### Change in volume per atom, gap between filled and empty levels and distance to the site's neighbours of tin-doped crystals that contain germanium

This page collects 8 tin-doped crystals that contain germanium together with their change in volume per atom, gap between filled and empty levels and distance to the site's neighbours, which we calculated with PBE using GPAW.

```
crystal    crystal structure                      defect  change in volume (%)  gap between filled and empty levels (eV)  mean distance to neighbours (Å)
SiGe                    Imm2  Sn-doped, cell of 32 atoms                  1.46                                       0.0                            2.596
Si3Ge                  P-3m1  Sn-doped, cell of 32 atoms                  1.51                                       0.3                            2.538
SiGe2                   C2/m  Sn-doped, cell of 24 atoms                  1.98                                       0.2                            2.586
CaGaGeH                 P3m1  Sn-doped, cell of 36 atoms                  2.08                                       0.0                            1.970
Si5GeC4                  I-4  Sn-doped, cell of 40 atoms                  2.27                                       0.9                            2.181
Si3Ge9N16                 P1  Sn-doped, cell of 28 atoms                  2.35                                       2.3                            2.013
Ge3N4                  I-43d  Sn-doped, cell of 28 atoms                  2.38                                       1.3                            2.036
Si2GeN4                   Pm  Sn-doped, cell of 28 atoms                  3.99                                       2.9                            1.998
```

Crystals with a larger gap between filled and empty levels mostly have a larger change in volume per atom as well, although the trend is not strict. Sn-doped Si3Ge and Sn-doped CaGaGeH break the pattern: Sn-doped Si3Ge has the larger gap between filled and empty levels of the two (0.3 eV versus 0.0 eV), and still its change in volume per atom (1.51 %) is smaller than that of Sn-doped CaGaGeH (2.08 %). For the 3 crystals that contain nitrogen, the gap between filled and empty levels averages 2.2 eV, whereas the other crystals come to 0.3 eV on average.